The table below gives the density and volume per atom of 9 crystals that contain oxygen, as calculated with PET-OMat-S in UPET. No calculation was needed for the mean atomic mass, since it follows from the formula.

```
crystal           structure  density (g/cm³)  volume per atom (Å³)  mean atomic mass (u)
ReW2S6O3               Cmmm              4.8                  22.8                  66.2
KGdO2                  R-3m              5.6                  17.0                  57.1
Li2TaNbO6              Amm2              4.4                  14.4                  38.4
LuFeBi2O6                R3              8.8                  14.1                  74.5
MgZnCdO3             Cmc2_1              5.1                  13.7                  41.7
TaMnO4                 C2/m              6.2                  13.3                  50.0
NaTaO3     cubic perovskite              6.6                  12.6                  50.4
MgZn7O8                  Pm              5.1                  12.4                  38.1
HfV2SiO8                I-4              6.1                  10.0                  36.4
```

The largest volume per atom in the table is found for ReW2S6O3 (22.8 Å³), and the smallest for HfV2SiO8 (10.0 Å³). A tendency can be seen for the mean atomic mass to be higher where the volume per atom is larger. Against this tendency, Li2TaNbO6 has a larger volume per atom than NaTaO3 (14.4 Å³ against 12.6 Å³) and still a lower mean atomic mass (38.4 u against 50.4 u).